# Density and formation energy for a set of crystals that contain zinc

For 9 crystals that contain zinc, the density and formation energy were calculated with revPBE+D3(BJ), using CP2K 2026.2, and the results are collected in the following table.

```
crystal,structure,density (g/cm³),formation energy (eV/atom)
K4ZnAsP,R3m,2.3,-0.383
Mg5Zn2O7,I4/mmm,4.5,-2.283
Zn5CdSeS5,P3m1,4.6,-0.833
Zn2As2O7,C2/m,4.9,-1.051
Zn4CdSe4S,Imm2,5.2,-0.657
Zn5TeSe4,I-4m2,5.4,-0.577
ZnCdTe2,I-42d,5.8,-0.318
ZnAg,P4/mmm,9.7,-0.062
ZnAg,CsCl type,9.7,-0.068
```

Within this set, the highest formation energy belongs to ZnAg (P4/mmm) (-0.062 eV/atom), while the lowest formation energy is found for Mg5Zn2O7 (-2.283 eV/atom). As a rule, though with some exceptions, the crystals with a higher formation energy are also those with a higher density. One departure concerns K4ZnAsP and Zn2As2O7. With a formation energy of -0.383 eV/atom, K4ZnAsP exceeds Zn2As2O7 (-1.051 eV/atom), while its density, at 2.3 g/cm³, is lower than that of Zn2As2O7, at 4.9 g/cm³.